Using Quantum ESPRESSO 7.5 and PBE, I worked out the density of states near the Fermi level and substitution energy of 8 point defects in crystals that contain carbon. The results are gathered in the table.

```
crystal    crystal structure                                                              defect  DOS within 0.4 eV of the Fermi level (states/eV per atom)  substitution energy (eV)
V3CN2                  P-3m1                                           B-doped, cell of 24 atoms                                                      0.712                     0.314
NbWCN                   P3m1                                          Sn-doped, cell of 36 atoms                                                      0.332                     4.999
NbSiC2                  P3m1                                           P-doped, cell of 32 atoms                                                      0.311                     0.241
Ti3SiC2             P6_3/mmc                                          Ge-doped, cell of 48 atoms                                                      0.309                    -0.079
Hf3TaC2N2               R-3m                                          Zr-doped, cell of 32 atoms                                                      0.284                    -0.044
Y2C2IBr                    –                                   Se-doped, sheet, cell of 24 atoms                                                      0.252                     0.877
SiC                     Pmm2  H-doped, +2.4% biaxial strain in the (010) plane, cell of 32 atoms                                                      0.214                     1.954
Hf2TiC3                P-3m1                                          Nb-doped, cell of 24 atoms                                                      0.177                     0.058
```

In this table I find no clear connection between the substitution energy and the density of states near the Fermi level. If I sort the table by substitution energy, Sn-doped NbWCN comes out on top at 4.999 eV and Ge-doped Ti3SiC2 at the bottom at -0.079 eV. The defects carry no charge, and their energies refer to atoms exchanged with the pure elements.